Crystals that contain zirconium: Debye temperature, density and Poisson's ratio

What follows is a table of 8 crystals that contain zirconium. The Debye temperature, density and Poisson's ratio in it were calculated at the PBEsol level with the unnamed code.

| crystal | elastic Debye temperature (K) | density (g/cm³) | Poisson's ratio |
|---|---|---|---|
| ZrSi5N8 (R-3m) | 1007 | 4.420 | 0.22 |
| Zr6C5 (C2/m) | 649 | 6.575 | 0.20 |
| Zr4Si7Ge (Cm) | 558 | 5.324 | 0.20 |
| Li5ZrAs2N (P4/mmm) | 482 | 3.587 | 0.21 |
| ZrHf3Al2C2 (P3m1) | 450 | 8.888 | 0.19 |
| ZrCdN2 (P3m1) | 403 | 7.062 | 0.35 |
| ZrPt8 (I4/mmm) | 296 | 19.749 | 0.34 |
| ZrTi3Re8 (P3m1) | 294 | 14.725 | 0.38 |

The density ranges from 3.587 g/cm³ for Li5ZrAs2N up to 19.749 g/cm³ for ZrPt8. As a rough rule, crystals with a higher Debye temperature here tend to have a lower density, though not in every case. Zr6C5 and Li5ZrAs2N go against the trend. The Debye temperature is higher for Zr6C5 (649 K versus 482 K), but the density of Zr6C5 (6.575 g/cm³) is higher than that of Li5ZrAs2N (3.587 g/cm³). The mean density is 5.023 g/cm³ for the 3 crystals that contain nitrogen and 11.052 g/cm³ for all the others.